## Computed values of quasiparticle mass enhancement and maximum instantaneous d-shell moment for crystals that contain silicon

For 10 crystals that contain silicon, the quasiparticle mass enhancement and maximum instantaneous d-shell moment were calculated with PBEsol+DMFT, using w2dynamics 1.1.5 on the bands of Quantum ESPRESSO 7.5, and the results are collected in the following table. Prior to these calculations, each crystal structure was relaxed with PBEsol. The calculations assume a paramagnet at 600 K. It should be kept in mind that the mean atomic mass depends only on the formula and is not a computed result.

| crystal | structure | mass enhancement | mean atomic mass (u) | max. instantaneous moment of a d shell (μB) |
|---|---|---|---|---|
| FeCo3Si2 | P3m1 | 2.24 | 48.1 | 1.7 |
| V4Fe7RhSi4 | P-43m | 1.83 | 50.6 | 1.8 |
| V2SiGe | Pmc2_1 | 1.64 | 50.6 | 2.0 |
| Mn2SiGe | P2_1 | 2.04 | 52.6 | 2.1 |
| Fe6SiGe2 | P-62m | 3.49 | 56.5 | 2.2 |
| Fe6SiGeSn | P-6 | 3.94 | 61.6 | 2.3 |
| Fe6SiSn2 | P-62m | 4.18 | 66.7 | 2.3 |
| Pd2Si | antifluorite | 1.02 | 80.3 | 0.8 |
| FeSiPb | Ima2 | 2.78 | 97.0 | 2.0 |
| HfPdSi | Pnma | 1.01 | 104.3 | 0.8 |

As a rule, though not without exceptions, the maximum instantaneous d-shell moment is larger for those crystals whose quasiparticle mass enhancement is larger. An exception to this is found in FeCo3Si2 and V2SiGe. The quasiparticle mass enhancement of FeCo3Si2 is larger (2.24 against 1.64), yet its maximum instantaneous d-shell moment is smaller, at 1.7 μB compared with 2.0 μB. At one end of the range lies Fe6SiSn2, whose quasiparticle mass enhancement of 4.18 is the largest in the table. At the other end lies HfPdSi, with 1.01. The table may be divided into the 6 crystals that contain iron and the others. The mean quasiparticle mass enhancement is 3.08 in the first group and 1.43 in the second.